Using EAM in LAMMPS, the change in volume per atom and distance to the site's neighbours were calculated for 7 magnesium-doped crystals, and these values make up the table below.

| crystal | crystal structure | defect | change in volume (%) | mean distance to neighbours (Å) |
|---|---|---|---|---|
| Ti | hcp | Mg-doped, cell of 36 atoms | 0.778 | 2.9770 |
| Au | fcc | Mg-doped, cell of 27 atoms | 0.558 | 2.9337 |
| Ta | bcc | Mg-doped, cell of 32 atoms | 0.646 | 2.9295 |
| Ag | fcc | Mg-doped, cell of 27 atoms | 0.905 | 2.9260 |
| Al | hcp | Mg-doped, cell of 48 atoms | 0.367 | 2.9138 |
| TiTaMo2 | Heusler | Mg-doped, cell of 32 atoms | 0.655 | 2.8167 |
| TiTaMo6 | P4/mmm | Mg-doped, cell of 32 atoms | 0.757 | 2.7967 |

For these crystals, the distance to the site's neighbours and the change in volume per atom vary without any clear connection to each other. Although the distance to the site's neighbours of Mg-doped Ta (2.9295 Å) is almost equal to that of Mg-doped Ag (2.9260 Å), the two crystals differ clearly in change in volume per atom, with 0.646 % and 0.905 %. The mean distance to the site's neighbours of the other crystals is 2.9376 Å, while the 3 that contain tantalum reach a mean of 2.8476 Å. The two ends of the range of distance to the site's neighbours are Mg-doped Ti, with the largest distance to the site's neighbours of 2.9770 Å, and Mg-doped TiTaMo6, with the smallest distance to the site's neighbours of 2.7967 Å.